Below, 7 point defects in crystals that contain zirconium are listed together with their distance to the site's neighbours and change in volume per atom. All values were obtained from calculations with PET-OMAD-S in UPET.

```json
[
  {"crystal": "ZrHf5N6", "crystal structure": "P-6m2", "defect": "20% W", "mean distance to neighbours (Å)": 2.169, "change in volume (%)": -2.30},
  {"crystal": "ZrHfN2", "crystal structure": "P3m1", "defect": "16.7% Ti", "mean distance to neighbours (Å)": 2.177, "change in volume (%)": -1.70},
  {"crystal": "Zr8C3N5", "crystal structure": "Cmm2", "defect": "12.5% Nb", "mean distance to neighbours (Å)": 2.265, "change in volume (%)": -1.59},
  {"crystal": "ZrCo2", "crystal structure": "cubic Laves", "defect": "Sc-doped, cell of 24 atoms", "mean distance to neighbours (Å)": 2.840, "change in volume (%)": -0.35},
  {"crystal": "ZrTa5C6", "crystal structure": "P-3m1", "defect": "B-doped, cell of 48 atoms", "mean distance to neighbours (Å)": 2.245, "change in volume (%)": 0.33},
  {"crystal": "ZrTiSi2", "crystal structure": "Pmn2_1", "defect": "6.25% Ge", "mean distance to neighbours (Å)": 2.661, "change in volume (%)": 0.40},
  {"crystal": "ZrTiSiGe", "crystal structure": "Pm", "defect": "12.5% Al", "mean distance to neighbours (Å)": 2.718, "change in volume (%)": 0.66}
]
```

The distance to the site's neighbours ranges from 2.169 Å for ZrHf5N6 with 20% W to 2.840 Å for Sc-doped ZrCo2. In most cases, the change in volume per atom is larger where the distance to the site's neighbours is larger. The tendency is not followed by Sc-doped ZrCo2 and ZrTiSi2 with 6.25% Ge. Although the distance to the site's neighbours of Sc-doped ZrCo2 is larger (2.840 Å against 2.661 Å), its change in volume per atom is smaller than that of ZrTiSi2 with 6.25% Ge (-0.35 % against 0.40 %). The mean distance to the site's neighbours is 2.204 Å among the 3 crystals that contain nitrogen and 2.616 Å among the others.